Survey of crystals that contain tungsten: longitudinal speed of sound, Poisson's ratio and density

The table lists the longitudinal speed of sound, Poisson's ratio and density of 9 crystals that contain tungsten, all calculated with SevenNet-0 in SevenNet 0.13.0.

| crystal | structure | longitudinal speed of sound (km/s) | Poisson's ratio | density (g/cm³) |
|---|---|---|---|---|
| TaW6 | C2/m | 4.24 | 0.440 | 18.523 |
| CoNiW2 | Pmmm | 4.44 | 0.436 | 15.152 |
| CoW | R-3m | 5.14 | 0.418 | 15.086 |
| HfWN2 | P-6 | 4.75 | 0.406 | 14.063 |
| HfWN | P31m | 4.84 | 0.375 | 15.120 |
| ScCuW2O8 | P2 | 4.94 | 0.369 | 7.008 |
| Ta3W2N5 | P-6m2 | 5.65 | 0.337 | 15.254 |
| HfWO4 | P4/mmm | 5.28 | 0.333 | 10.808 |
| WB3 | R-3m | 6.79 | 0.320 | 9.614 |

Crystals with a higher longitudinal speed of sound mostly have a lower Poisson's ratio. CoW and HfWN go against the tendency. With 5.14 km/s against 4.84 km/s, the longitudinal speed of sound of CoW is higher, while its Poisson's ratio, 0.418, is higher than that of HfWN, 0.375. The longitudinal speed of sound ranges from 4.24 km/s for TaW6 to 6.79 km/s for WB3.